Computed transverse speed of sound and bulk modulus for crystals of three elements

Below are PET-OMAD-S values of transverse speed of sound and bulk modulus for 14 crystals of three elements, all calculated with UPET.

| crystal | structure | transverse speed of sound (km/s) | bulk modulus (GPa) |
|---|---|---|---|
| HfVB4 | Immm | 5.1 | 238 |
| TiNb3C4 | Pm-3m | 4.6 | 265 |
| TiNbAl10 | R-3 | 4.3 | 94 |
| WS2O | P4/mmm | 3.4 | 136 |
| Al2SbP | P3m1 | 2.9 | 63 |
| Ba3CdO4 | Pm-3m | 2.6 | 77 |
| Ti4FeRe3 | Im-3m | 2.5 | 212 |
| SiGe9Sn2 | Cm | 2.5 | 59 |
| Ba2PCl | R-3m | 2.0 | 29 |
| Rb4BrCl3 | Pm-3m | 1.6 | 15 |
| Na6CdI8 | Fm-3m | 1.5 | 12 |
| Cu4IBr3 | P-43m | 1.5 | 52 |
| InAg6Sn | P4/mmm | 1.4 | 104 |
| Cs4IBr3 | Im-3m | 1.3 | 14 |

Na6CdI8 sits at the bottom of the bulk modulus range with 12 GPa, and TiNb3C4 at the top with 265 GPa. A higher transverse speed of sound mostly goes with a higher bulk modulus, though not in every case. SiGe9Sn2 runs against this trend: its transverse speed of sound is higher than that of InAg6Sn (2.5 km/s against 1.4 km/s), yet its bulk modulus is lower (59 GPa against 104 GPa).